Calculated mean nearest-neighbour distance, formation energy and density of crystals of two elements

Calculations with PET-OMat-S in UPET 0.3.1 provided the mean nearest-neighbour distance, formation energy and density of the 14 crystals of two elements in the table.

```
crystal	structure	mean nearest-neighbour distance (Å)	formation energy (eV/atom)	density (g/cm³)
Al11Ga	Amm2	2.8423	0.021	3.06
YGa6	Pm-3m	2.5997	0.450	4.00
Al2Ga	I4/mmm	2.8602	0.027	4.02
Ca3Ga8	Immm	2.7243	-0.432	4.62
Ge3Sn	C2/m	2.5528	0.055	5.16
BaSb2	C2/m	3.1961	-0.658	5.62
Ba2Bi	I4/mmm	3.6472	-0.761	5.76
Zr2Fe	I4/mcm	2.7112	-0.144	7.04
La4Bi3	I-43d	3.2982	-0.910	8.12
Fe2Pd	P-3m1	2.6005	0.068	9.06
Co3Pd	R-3m	2.5003	0.081	9.66
CoRh	CsCl type	2.5688	0.168	10.30
TaPd3	I4/mmm	2.7783	-0.482	13.33
TaMo	P4/nmm	2.7716	-0.125	13.60
```

With some exceptions, the crystals with a higher formation energy are those with a smaller mean nearest-neighbour distance. An exception is Al2Ga: its formation energy is higher than that of Ca3Ga8 (0.027 eV/atom against -0.432 eV/atom), yet its mean nearest-neighbour distance is larger (2.8602 Å against 2.7243 Å).